The table below lists the calculated estimated Vickers hardness and longitudinal speed of sound of 16 crystals that contain antimony. All values were obtained with PET-OMat-S in UPET 0.3.1.

```
crystal       structure  estimated Vickers hardness (GPa)  longitudinal speed of sound (km/s)
B2SbAs            P-4m2                                14                                 6.4
Al5Sb2As2P          R3m                                 5                                 5.4
Ga6Sb3As2P         P31m                                 5                                 4.3
AlIn4Sb5             Cm                                 3                                 3.6
Al4In4Sb5As3       P3m1                                 3                                 4.0
Al4SbAsP2          Amm2                                 6                                 6.0
Al4SbAs2P         P-42m                                 6                                 5.7
AlGa2SbAs2         Imm2                                 5                                 4.6
Al2GaInSb4        P-42m                                 4                                 4.1
Al6Sb5P            Pmm2                                 5                                 4.9
Al6Sb3AsP2           Cm                                 5                                 5.3
Al2In3SbAs4          Cm                                 4                                 4.3
Ga3Sb2P            Imm2                                 5                                 4.4
AlIn6Sb5As2         R3m                                 3                                 3.6
InB2Sb3            Imm2                                 6                                 4.4
Al2Ga2InSb5          Cm                                 4                                 4.0
```

Crystals with a higher longitudinal speed of sound tend, on the whole, to have a higher estimated Vickers hardness as well. The tendency does not hold everywhere. For Al5Sb2As2P, the longitudinal speed of sound is 5.4 km/s, above the 4.4 km/s of InB2Sb3, but the estimated Vickers hardness of Al5Sb2As2P, 5 GPa, is lower than that of InB2Sb3, 6 GPa.